This table contains 8 sheets that contain chlorine with their electron affinity, ionisation energy and band gap, calculated with LDA in GPAW 26.7.0. The calculations use structures previously relaxed with r2SCAN+D3(BJ).

| crystal | form | electron affinity (eV) | ionisation energy (eV) | band gap (eV) |
|---|---|---|---|---|
| YCl3 | single layer | 3.7 | 8.4 | 4.747 |
| CdCl2 | turned 180°, Cl over Cd | 4.6 | 8.2 | 3.600 |
| ScAlCl6 | single layer | 4.5 | 8.2 | 3.686 |
| AlClO | 2 layers | 2.3 | 8.0 | 5.736 |
| MgCl2 | single layer | 3.4 | 7.9 | 4.448 |
| BeCl2 | 2 layers | 1.7 | 7.8 | 6.088 |
| AlCl3 | 4 layers | 2.4 | 7.6 | 5.209 |
| Cd3Br4Cl2 | single layer | 4.1 | 7.5 | 3.440 |

Crystals with a larger band gap tend to have a smaller electron affinity. The tendency does not hold for YCl3 compared with MgCl2. Although YCl3 has the larger band gap (4.747 eV, against 4.448 eV for MgCl2), its electron affinity of 3.7 eV is larger than the 3.4 eV of MgCl2. The largest band gap in the table is that of BeCl2 (6.088 eV), the smallest that of Cd3Br4Cl2 (3.440 eV).